Let's start with the table. It holds the density and mean nearest-neighbour distance of 18 crystals of space group Pmm2 that contain ruthenium, all computed with PET-OMat-S in UPET 0.3.1.

```
crystal	density (g/cm³)	mean nearest-neighbour distance (Å)
NiIrRu2	14.090	2.61
PtRu11	13.006	2.64
RhRu5	12.195	2.65
CoRhRu2	11.511	2.60
Ni6PtRu	11.339	2.53
Ni3Ru5	11.047	2.59
NiRu	10.738	2.53
CoCuRu2	10.610	2.59
Nb3Co2NiRu6	10.496	2.67
RuOsB4	10.116	1.94
RuMoSiGe	8.797	2.57
Al4Ni2IrRu	8.354	2.52
TiRuBi2O6	8.354	2.02
FeRuBi2O6	7.592	2.00
Al4NiRhRu2	7.422	2.54
Al4NiCuRhRu	6.872	2.55
Pd2PtRuSi8	6.384	2.46
Co2PtRuSi8	6.183	2.35
```

The density spans from 6.183 g/cm³ for Co2PtRuSi8 up to 14.090 g/cm³ for NiIrRu2. The density and the mean nearest-neighbour distance mostly go up together here. Where the density is higher, the mean nearest-neighbour distance is usually larger too. RuOsB4 and Al4NiCuRhRu go against the trend. RuOsB4 has the higher density of the two (10.116 g/cm³ versus 6.872 g/cm³), but its mean nearest-neighbour distance of 1.94 Å is smaller than the 2.55 Å we get for Al4NiCuRhRu. There is a further exception when you compare CoRhRu2 with Nb3Co2NiRu6. The density of CoRhRu2 is higher (11.511 g/cm³ versus 10.496 g/cm³). Its mean nearest-neighbour distance is nevertheless smaller, 2.60 Å against 2.67 Å for Nb3Co2NiRu6. If we split the table, the 3 crystals that contain silicon average 7.121 g/cm³ in density, and the others average 10.249 g/cm³.

One caution: from calculations like these we cannot tell whether all of these crystals can be made, and some of them exist only on paper.